A look at band gap, mean nearest-neighbour distance and density in crystals that contain germanium

What follows are the calculated band gap, mean nearest-neighbour distance and density of 8 crystals that contain germanium. The method was LDA, and the program was GPAW. A known trait of LDA is slightly too small volumes. The densities it gives are correspondingly a bit too high.

| crystal | structure | band gap (eV) | mean nearest-neighbour distance (Å) | density (g/cm³) |
|---|---|---|---|---|
| HfCo6Si2Ge4 | P-6m2 | 0.000 | 2.38 | 9.289 |
| GeSb2Te4 | I-4m2 | 0.000 | 2.94 | 6.585 |
| Ga2Ge2Se5 | P-3m1 | 0.000 | 2.60 | 6.045 |
| BaAlGeH | P3m1 | 0.613 | 2.14 | 4.888 |
| SiGe | P-6m2 | 0.242 | 2.37 | 3.998 |
| Si4GeSn | Imm2 | 0.199 | 2.41 | 3.792 |
| Mg4GeSn | P4/mmm | 0.000 | 2.78 | 3.534 |
| Al4Ge | R-3m | 0.312 | 2.47 | 2.448 |

Look down the table, and a pattern appears. A larger mean nearest-neighbour distance generally goes with a smaller band gap. Al4Ge and HfCo6Si2Ge4 go against this tendency. Al4Ge has the larger mean nearest-neighbour distance, 2.47 Å against 2.38 Å. Yet its band gap is larger, 0.312 eV against 0.000 eV.